# Calculated volume per atom and median optical transition energy for crystals that contain barium

The table below lists the volume per atom and median optical transition energy of 7 crystals that contain barium, all calculated with PBEsol in GPAW.

```
crystal    structure  volume per atom (Å³)  median optical transition energy (eV)
BaTi2PbO6       P4mm                 12.65                                  5.798
Ba3SnO4         Amm2                 19.92                                  6.172
Ba3PdO4       I4/mmm                 17.88                                  5.961
BaSrSb2O6         Cm                 14.67                                  5.394
BaO        NiAs type                 20.22                                  7.171
Ba3P2S8        P-3m1                 24.77                                  5.982
BaSrP2O6          Cm                 15.13                                  5.997
```

Crystals with a higher median optical transition energy mostly have a larger volume per atom as well, though not in every case. Ba3SnO4 and Ba3P2S8 go against this. Ba3SnO4 has the higher median optical transition energy of the two (6.172 eV against 5.982 eV), yet its volume per atom is smaller: 19.92 Å³ against 24.77 Å³.

The highest median optical transition energy belongs to BaO (7.171 eV), the lowest to BaSrSb2O6 (5.394 eV). The median optical transition energy hardly differs between Ba3PdO4 (5.961 eV) and Ba3P2S8 (5.982 eV), yet the volume per atom does: 17.88 Å³ against 24.77 Å³.